# Crystals that contain boron: maximum zone-centre phonon frequency without LO shift and mean nearest-neighbour distance

This table contains 9 crystals that contain boron. Their maximum zone-centre phonon frequency without LO shift and mean nearest-neighbour distance were computed with optB88-vdW in CP2K 2026.2.

| crystal | structure | max. phonon at Γ, no LO shift (cm⁻¹) | mean nearest-neighbour distance (Å) |
|---|---|---|---|
| TaB | rock salt | 571.29 | 2.30 |
| Al2InBP4 | P3m1 | 664.19 | 2.27 |
| AlCu2BS4 | I-4 | 581.28 | 2.09 |
| NbB2 | P6/mmm | 749.75 | 2.02 |
| TiB2 | P6/mmm | 862.51 | 1.96 |
| RuB2 | Pmmn | 797.41 | 1.93 |
| BP | P6_3/mmc | 964.62 | 1.85 |
| B2PN | P-6m2 | 1331.49 | 1.69 |
| GaBN2 | P3m1 | 1027.83 | 1.66 |

A higher maximum zone-centre phonon frequency without LO shift is in general accompanied by a smaller mean nearest-neighbour distance. The tendency is not followed by Al2InBP4 and AlCu2BS4. Although the maximum zone-centre phonon frequency without LO shift of Al2InBP4 is higher (664.19 cm⁻¹ against 581.28 cm⁻¹), its mean nearest-neighbour distance is larger than that of AlCu2BS4 (2.27 Å against 2.09 Å). The mean nearest-neighbour distance ranges from 1.66 Å for GaBN2 to 2.30 Å for TaB.